**Crystals that contain oxygen, density and volume per atom**

Table of density and volume per atom, calculated with PET-MAD-S 1.6 in UPET 0.3.1, covering 9 crystals that contain oxygen. The mean atomic mass is not a calculated result but follows from the formula.

| crystal | density (g/cm³) | mean atomic mass (u) | volume per atom (Å³) |
|---|---|---|---|
| MgO2 (Pa-3) | 3.301 | 19 | 9.44 |
| MgV2O6 (C2/m) | 3.095 | 25 | 13.25 |
| CrWMoTeO12 (P4) | 5.357 | 41 | 12.62 |
| HfTiGe2O8 (Immm) | 6.638 | 42 | 10.41 |
| BaSrTi2O6 (Pm) | 5.552 | 42 | 12.46 |
| Ba2ScTaO6 (Amm2) | 7.040 | 60 | 14.07 |
| RbHf2GaO6 (P4/mmm) | 6.949 | 61 | 14.53 |
| W2S3O3 (Cmm2) | 4.316 | 64 | 24.62 |
| SrBi2O6 (P-31m) | 6.930 | 67 | 16.02 |

Of all entries, W2S3O3 shows the largest volume per atom (24.62 Å³) and MgO2 the smallest (9.44 Å³). In crystals whose mean atomic mass is higher, the volume per atom is mostly larger. The trend fails for HfTiGe2O8 and MgV2O6. Although the mean atomic mass of HfTiGe2O8 is higher (42 u, against 25 u), its volume per atom is smaller, at 10.41 Å³ against 13.25 Å³.